This table gives the density and volume per atom of 9 crystals that contain carbon as calculated with PET-MAD-S 1.6 in UPET 0.3.1. The mean atomic mass in the table is not a calculated result but follows directly from the formula.

```
crystal    structure  density (g/cm³)  mean atomic mass (u)  volume per atom (Å³)
Si5GeC2           Cm             3.25                 29.63                 15.14
Ba2Au2CS       P-6m2             8.28                118.78                 23.81
Ta2NbW3C5         P1            14.20                 96.94                 11.33
Si7C             R3m             2.46                 26.08                 17.59
VGeSnC          Pmm2             5.73                 63.57                 18.43
K2PdC2         P-3m1             2.92                 41.73                 23.77
Hf4CN3          C2/m            13.44                 96.00                 11.86
Ag2CO3          C2/m             6.00                 45.96                 12.72
Si3GeC4          R3m             3.96                 25.62                 10.74
```

As a rule, where the mean atomic mass is higher, the density is higher too. Compare K2PdC2 with Si3GeC4: although K2PdC2 has the higher mean atomic mass, 41.73 u as opposed to 25.62 u, its density (2.92 g/cm³) is lower than that of Si3GeC4 (3.96 g/cm³).

Although the atoms of K2PdC2 are heavier, it is the less dense of the two because they take up more room: 23.77 Å³ per atom against 10.74 Å³ for Si3GeC4. For the 3 crystals that contain silicon, the density averages 3.22 g/cm³. The others average 8.43 g/cm³.